Table of crystals of space group P4/mmm with density, density of states near the Fermi level and mean nearest-neighbour distance

The following table holds density, density of states near the Fermi level and mean nearest-neighbour distance of 13 crystals of space group P4/mmm, as computed with PBE in VASP. Mean atomic mass needs no calculation. The formula fixes it.

```
crystal    mean atomic mass (u)  density (g/cm³)  DOS within 0.2 eV of the Fermi level (states/eV per atom)  mean nearest-neighbour distance (Å)
LiScNb2O6                    33             4.42                                                        0.6                               2.1397
Sr2ScVO6                     37             4.78                                                        0.1                               2.0984
Sr2TiCrO6                    37             5.22                                                        0.3                               2.0968
BaAl2SnO6                    41             6.10                                                        0.2                               2.0320
Al6Co2Pt                     53             5.50                                                        0.5                               2.4781
Mn6InGeC2                    54             7.79                                                        0.8                               2.0816
Zn2Fe3Ni5                    59             8.45                                                        0.6                               2.5122
Ba3NiP2O                     78             4.38                                                        0.7                               2.5196
Nb2Cu                        83             7.60                                                        0.7                               2.6064
AgAsSe2                      85             6.62                                                        0.4                               2.7277
CdPbO2                       88             9.10                                                        0.1                               2.5185
SrPd2As2                     90             7.21                                                        0.4                               2.7375
InPt6As                     170            17.33                                                        0.7                               2.8215
```

The mean nearest-neighbour distance spans from 2.0320 Å for BaAl2SnO6 to 2.8215 Å for InPt6As. We see a general tendency for a larger mean nearest-neighbour distance to go with a higher mean atomic mass. Compare LiScNb2O6 with BaAl2SnO6: the mean nearest-neighbour distance of LiScNb2O6 is larger (2.1397 Å against 2.0320 Å), and still its mean atomic mass is lower, at 33 u against 41 u. One more counterexample comes from Sr2ScVO6 and Mn6InGeC2. For mean nearest-neighbour distance, we get 2.0984 Å for Sr2ScVO6 and 2.0816 Å for Mn6InGeC2. For mean atomic mass, we get 37 u for Sr2ScVO6 and 54 u for Mn6InGeC2. So Sr2ScVO6 has the larger mean nearest-neighbour distance but the lower mean atomic mass.